**Table: mean nearest-neighbour distance and density of crystals that contain carbon**

Here are mean nearest-neighbour distance and density for 8 crystals that contain carbon. None of these are measured. They were calculated with LDA in VASP. Note on the mass column: it is taken from the formula, not from the calculations.

<table>
<tr><th>crystal</th><th>mean atomic mass (u)</th><th>mean nearest-neighbour distance (Å)</th><th>density (g/cm³)</th></tr>
<tr><td>SiC (P2_1)</td><td>20.0</td><td>1.72</td><td>3.25</td></tr>
<tr><td>TiAl2Mo3C2 (P3m1)</td><td>51.7</td><td>2.25</td><td>6.67</td></tr>
<tr><td>Si3Ge2Sn3PbC3 (Cm)</td><td>69.1</td><td>2.12</td><td>6.02</td></tr>
<tr><td>OsBC (P-6m2)</td><td>71.0</td><td>1.92</td><td>13.06</td></tr>
<tr><td>HfC (P6_3mc)</td><td>95.3</td><td>2.16</td><td>11.38</td></tr>
<tr><td>HfC (P3m1)</td><td>95.3</td><td>2.13</td><td>10.51</td></tr>
<tr><td>WC (P6_3mc)</td><td>97.9</td><td>2.05</td><td>13.87</td></tr>
<tr><td>Hf6C5 (C2/m)</td><td>102.8</td><td>2.22</td><td>13.03</td></tr>
</table>

Mean atomic mass and density tend to go together. Where the mean atomic mass is higher, the density is usually higher too. Compare HfC (P6_3mc) with OsBC. HfC (P6_3mc) has the higher mean atomic mass: 95.3 u against 71.0 u. Its density is lower, though: 11.38 g/cm³ against 13.06 g/cm³. The volume per atom of HfC (P6_3mc) is 13.894 Å³. For OsBC it is 9.027 Å³. This is why HfC (P6_3mc) is the less dense crystal, even with the heavier atoms. Density depends only on mass and volume per atom. The density ranges from 3.25 g/cm³ for SiC to 13.87 g/cm³ for WC.